We computed electron affinity, minimum direct gap and ionisation energy with rSCAN in VASP 6.6.1 for 6 sheets that contain sulfur, and the table gives the results. For the structures, we relied on a prior relaxation with r2SCAN+D3(BJ).

```
crystal          form  electron affinity (eV)  minimum direct gap (eV)  ionisation energy (eV)
Hf3Se5S      2 layers                     5.1                    1.673                    6.04
Hf2SnS6      2 layers                     5.6                    1.854                    6.95
Hf2TiS6  single layer                     5.7                    0.863                    6.56
W2SeS3       2 layers                     3.7                    1.819                    5.12
SnS2         2 layers                     5.3                    2.075                    7.12
HfSeS        3 layers                     5.1                    1.135                    6.20
```

- On the whole, the ionisation energy follows the electron affinity: a crystal with a larger electron affinity usually has a higher ionisation energy.
- Look at Hf2TiS6 and SnS2 to see that the rule is not strict: Hf2TiS6 has a larger electron affinity (5.7 eV against 5.3 eV), but a lower ionisation energy (6.56 eV against 7.12 eV).
- The ionisation energy runs from 5.12 eV for W2SeS3 up to 7.12 eV for SnS2.